Maximum zone-centre phonon frequency without LO shift, transverse speed of sound and shear modulus, computed for crystals that contain bismuth

Here are 8 crystals that contain bismuth, and for each one we've got the maximum zone-centre phonon frequency without LO shift, transverse speed of sound and shear modulus, computed with PBEsol using the unnamed plane-wave code.

```
crystal                max. phonon at Γ, no LO shift (cm⁻¹)  transverse speed of sound (km/s)  shear modulus (GPa)
GaIn2Bi3 (Imm2)                                       170.5                             1.475                   16
GaBi (zinc blende)                                    179.4                             1.695                   21
AlGaBi2 (P3m1)                                        283.3                             1.789                   21
CaLiBi (P4/nmm)                                       356.2                             2.129                   25
In2BiSbTe4 (C2/m)                                     122.5                             1.891                   25
MgCuBi (half-Heusler)                                 196.0                             2.062                   33
Bi2SeO2 (I4/mmm)                                      431.5                             1.885                   34
NbBiO4 (P2/c)                                         729.9                             2.675                   56
```

The range of transverse speed of sound runs from 1.475 km/s for GaIn2Bi3 up to 2.675 km/s for NbBiO4. In most cases, a crystal with a higher transverse speed of sound also has a higher shear modulus. It doesn't hold for CaLiBi compared with Bi2SeO2. Its transverse speed of sound is higher (2.129 km/s against 1.885 km/s), yet its shear modulus, at 25 GPa, is lower than that of Bi2SeO2, at 34 GPa. If you split off the 3 crystals that contain gallium, their average transverse speed of sound is 1.653 km/s, compared with 2.128 km/s for the others.